# Crystals that contain sodium, band gaps

Calculated band gaps for 9 crystals that contain sodium (LDA, FLEUR). Structures were relaxed beforehand with PBEsol. The column of mean atomic mass was worked out from the formulae, not calculated.

```
crystal                   band gap (eV)  mean atomic mass (u)
NaCuSe (P4/nmm)                    0.00                  55.2
NaWO3 (cubic perovskite)           0.00                  51.0
Na6GeS (P-6m2)                     0.00                  30.3
NaCuS (P4/nmm)                     0.27                  39.5
CsNa2As (Heusler)                  0.46                  63.5
NaCuTe (P4/nmm)                    0.55                  71.4
NaLi5As2 (P3m1)                    0.80                  25.9
NaInSe2 (R-3m)                     0.90                  73.9
NaCrO2 (C2/m)                      1.01                  26.7
```

No clear trend links the band gap to the mean atomic mass here. The band gap shows no steady trend as one element is swapped for the next down its group (NaCuS 0.27 eV, NaCuSe 0.00 eV, NaCuTe 0.55 eV).